Below are calculated density and formation energy for 18 crystals of space group P3m1 that contain oxygen. The method throughout is SevenNet-0, and the code is SevenNet.

```json
[
  {"crystal": "Zr4Hf2CO5", "density (g/cm³)": 9.067, "formation energy (eV/atom)": -2.13},
  {"crystal": "ZrTiGeO6", "density (g/cm³)": 5.627, "formation energy (eV/atom)": -2.39},
  {"crystal": "MgBeO2", "density (g/cm³)": 2.825, "formation energy (eV/atom)": -2.54},
  {"crystal": "MgZn2Sn3O6", "density (g/cm³)": 5.127, "formation energy (eV/atom)": -1.39},
  {"crystal": "Hf2TiPb3O9", "density (g/cm³)": 9.267, "formation energy (eV/atom)": -2.51},
  {"crystal": "CsLiSO", "density (g/cm³)": 2.923, "formation energy (eV/atom)": -0.91},
  {"crystal": "NaLiSO", "density (g/cm³)": 1.968, "formation energy (eV/atom)": -1.03},
  {"crystal": "KLiSO", "density (g/cm³)": 1.799, "formation energy (eV/atom)": -0.99},
  {"crystal": "RbLiSO", "density (g/cm³)": 2.374, "formation energy (eV/atom)": -0.94},
  {"crystal": "HfSiSn2O8", "density (g/cm³)": 3.023, "formation energy (eV/atom)": -2.16},
  {"crystal": "Mg2Zn3Cd3O8", "density (g/cm³)": 5.261, "formation energy (eV/atom)": -1.57},
  {"crystal": "Ce2LuYO6", "density (g/cm³)": 7.380, "formation energy (eV/atom)": -3.43},
  {"crystal": "TiSiSn2O8", "density (g/cm³)": 2.449, "formation energy (eV/atom)": -2.11},
  {"crystal": "MgCuO2", "density (g/cm³)": 4.178, "formation energy (eV/atom)": -1.54},
  {"crystal": "La2LuAlO6", "density (g/cm³)": 6.780, "formation energy (eV/atom)": -3.13},
  {"crystal": "Rb2Al2BiSbO7", "density (g/cm³)": 4.429, "formation energy (eV/atom)": -2.13},
  {"crystal": "LuY2ScO6", "density (g/cm³)": 6.334, "formation energy (eV/atom)": -3.51},
  {"crystal": "MgZn4CdO6", "density (g/cm³)": 5.225, "formation energy (eV/atom)": -1.57}
]
```

No crystal in the table has a formation energy above that of CsLiSO (-0.91 eV/atom) or below that of LuY2ScO6 (-3.51 eV/atom). There is a rough trend in the table: a higher formation energy mostly comes with a lower density. Take Mg2Zn3Cd3O8 (formation energy -1.57 eV/atom, density 5.261 g/cm³) and MgBeO2 (formation energy -2.54 eV/atom, density 2.825 g/cm³). The first has the higher formation energy, but its density is higher, which goes against the trend. Although MgBeO2 and Hf2TiPb3O9 are close in formation energy (-2.54 eV/atom and -2.51 eV/atom), they are well apart in density (2.825 g/cm³ and 9.267 g/cm³). Look at NaLiSO -1.03 eV/atom, KLiSO -0.99 eV/atom, RbLiSO -0.94 eV/atom, CsLiSO -0.91 eV/atom. One element is swapped for the next one down its group each time, and the formation energy increases at every step.